**Results for crystals of space group P-3m1 that contain phosphorus: formation energy, density and mean nearest-neighbour distance**

The table below holds the formation energy, density and mean nearest-neighbour distance of 16 crystals of space group P-3m1 that contain phosphorus. All values were calculated with r2SCAN in VASP.

\begin{tabular}{lrrr}
\hline
crystal & formation energy (eV/atom) & density (g/cm³) & mean nearest-neighbour distance (Å) \\
\hline
Ba3P2S8 & -1.5076 & 3.6 & 2.29 \\
Cs3P2Cl9 & -1.4203 & 3.1 & 2.61 \\
SrCa2P2 & -1.3394 & 2.7 & 2.92 \\
Zr2P2S & -1.0848 & 4.7 & 2.62 \\
Li2LaYCu4P4 & -0.9244 & 5.5 & 2.48 \\
BaCd2P2 & -0.7441 & 5.5 & 2.79 \\
MgBe2P2 & -0.5742 & 2.4 & 2.30 \\
Ta3Nb3P4C2 & -0.5287 & 9.2 & 2.38 \\
CrMoP2 & -0.5070 & 6.5 & 2.36 \\
Ba6Na2PN & -0.4689 & 3.1 & 3.12 \\
Al7InP8 & -0.3491 & 3.4 & 2.51 \\
Al3AsP2 & -0.3398 & 3.6 & 2.53 \\
Ag3Bi2PSe6 & -0.1656 & 7.4 & 2.83 \\
Zn3P2 & -0.1290 & 5.2 & 2.46 \\
In3AsP2 & -0.1095 & 6.2 & 2.76 \\
Be2HgP2 & -0.0132 & 6.0 & 2.35 \\
\hline
\end{tabular}

The mean nearest-neighbour distance ranges from 2.29 Å for Ba3P2S8 to 3.12 Å for Ba6Na2PN. The density does not follow the mean nearest-neighbour distance in any clear way here. Nearly equal in mean nearest-neighbour distance (2.38 Å and 2.35 Å), Ta3Nb3P4C2 and Be2HgP2 differ clearly in density (9.2 g/cm³ and 6.0 g/cm³).